Table of Poisson's ratio and elastic constant C12 for crystals that contain nitrogen

rSCAN calculations in VASP gave the Poisson's ratio and elastic constant C12 listed here for 6 crystals that contain nitrogen.

\begin{tabular}{lrr}
\hline
crystal & Poisson's ratio & C12 (GPa) \\
\hline
TiN (rock salt) & 0.24 & 145.89 \\
AlN (wurtzite) & 0.24 & 140.90 \\
HfN (rock salt) & 0.25 & 121.47 \\
ZrN (rock salt) & 0.25 & 114.95 \\
InN (wurtzite) & 0.32 & 114.86 \\
HfNF (half-Heusler) & 0.32 & 104.19 \\
\hline
\end{tabular}

At 145.89 GPa, the elastic constant C12 of TiN is the highest in the table. At 104.19 GPa, that of HfNF is the lowest. On the whole, the Poisson's ratio is lower where the elastic constant C12 is higher. ZrN (114.95 GPa) and InN (114.86 GPa) hardly differ in elastic constant C12, but their Poisson's ratio is 0.25 and 0.32. Down the group, the elastic constant C12 goes up at some steps and down at others: TiN 145.89 GPa, ZrN 114.95 GPa, HfN 121.47 GPa.